The table lists mean nearest-neighbour distance and formation energy for 14 crystals that contain aluminium. I calculated every value with PBEsol, running VASP.

```
crystal       structure  mean nearest-neighbour distance (Å)  formation energy (eV/atom)
MgScZnAl3O8         R3m                                 1.94                       -2.95
AlAg5             P-62m                                 2.82                       -0.07
Sc4AlGa2BN8          P1                                 1.87                       -1.19
Al4CoRh2Ru         P4mm                                 2.53                       -0.87
LiAlCd2Se4        I-42m                                 2.48                       -0.81
Y6AlGaC2           R-3m                                 2.61                       -0.49
LiAl4Au            Cccm                                 2.60                       -0.19
ZrAl2          P6_3/mmc                                 2.75                       -0.55
Al2CoAg            P3m1                                 2.58                       -0.02
Zn3Al5             P2/m                                 2.78                        0.04
Al5InAsN5          P3m1                                 1.94                       -0.92
Al3GaRu2             C2                                 2.56                       -0.64
Ti4AlSi4Ge3          C2                                 2.57                       -0.55
Al3Ni        Cu3Au type                                 2.70                       -0.21
```

- Looking at mean nearest-neighbour distance, AlAg5 comes out highest at 2.82 Å and Sc4AlGa2BN8 lowest at 1.87 Å.
- There is a tendency for a larger mean nearest-neighbour distance to come with a higher formation energy.
- Compare ZrAl2 with Al2CoAg. The mean nearest-neighbour distance of ZrAl2 is larger (2.75 Å against 2.58 Å), and still its formation energy of -0.55 eV/atom is lower than that of Al2CoAg, which is -0.02 eV/atom.